For 16 films with (001) faces, the mean nearest-neighbour distance and surface energy were obtained from PBEsol calculations carried out with GPAW 26.7.0, and the results are collected in the following table.

```
crystal       crystal structure    film  mean nearest-neighbour distance (Å)  surface energy (J/m²)
TaB(001)                   Cmcm   7.9 Å                               2.0691                    3.8
CoB(001)                   Pnma   7.8 Å                               1.9079                    3.6
AlMoB(001)                 Cmcm   4.6 Å                               2.1333                    3.0
Rh(001)                     fcc  20.9 Å                               2.6607                    2.7
SiGeO4(001)             P-42_1m  11.2 Å                               1.8052                    2.7
Ni2Cu3(001)                Immm  18.6 Å                               2.4623                    2.0
Ti(001)                     fcc  12.2 Å                               2.7948                    1.8
Si(001)                I4_1/amd   9.8 Å                               2.4251                    1.2
InN(001)              rock salt  18.6 Å                               2.3108                    0.9
CaAg(001)                  Cmcm   9.1 Å                               2.9326                    0.8
RbFeS2(001)                C2/c   4.8 Å                               2.4107                    0.6
CdS(001)              rock salt  10.8 Å                               2.6431                    0.4
CaBr2(001)                 Pnnm  10.8 Å                               2.8021                    0.4
SnPb2S3(001)               Immm  12.4 Å                               2.7229                    0.4
SnSe(001)             rock salt  17.8 Å                               2.7968                    0.2
RbBr(001)             rock salt   6.8 Å                               3.3739                    0.1
```

The mean nearest-neighbour distance is largest for RbBr(001), with 3.3739 Å, and smallest for SiGeO4(001), with 1.8052 Å. As a rule, those crystals whose mean nearest-neighbour distance is larger have a surface energy that is lower. Not every crystal fits. Rh(001) has a larger mean nearest-neighbour distance than InN(001) (2.6607 Å against 2.3108 Å), but a higher surface energy (2.7 J/m² against 0.9 J/m²). Although the mean nearest-neighbour distance of Ti(001) (2.7948 Å) is close to that of SnSe(001) (2.7968 Å), the two differ markedly in surface energy, with 1.8 J/m² and 0.2 J/m².